### Crystals of space group P3m1: lattice parameter a and minimum optical phonon frequency

Calculated with r2SCAN+D4 in VASP, the lattice parameter a and minimum optical phonon frequency of 6 crystals of space group P3m1 are collected in the table below. Mean atomic masses in the table follow from the formulas and are not results of the calculations.

| crystal | mean atomic mass (u) | a (Å) | min. optical phonon at Γ (cm⁻¹) |
|---|---|---|---|
| MgHgTe2 | 120.02 | 4.597 | 26.4 |
| MgHgSe2 | 95.71 | 4.285 | 32.5 |
| MgHgO2 | 64.22 | 3.354 | 34.6 |
| GaInSb2 | 107.02 | 4.454 | 35.6 |
| AlInP2 | 50.94 | 3.994 | 79.8 |
| GaAlP2 | 39.66 | 3.839 | 100.8 |

In most cases, the crystals whose minimum optical phonon frequency is higher have a lower mean atomic mass. One exception is GaInSb2: its minimum optical phonon frequency is higher than that of MgHgSe2 (35.6 cm⁻¹ against 32.5 cm⁻¹), yet its mean atomic mass is higher (107.02 u against 95.71 u). Of all entries, GaAlP2 has the highest minimum optical phonon frequency, at 100.8 cm⁻¹, and MgHgTe2 the lowest, at 26.4 cm⁻¹.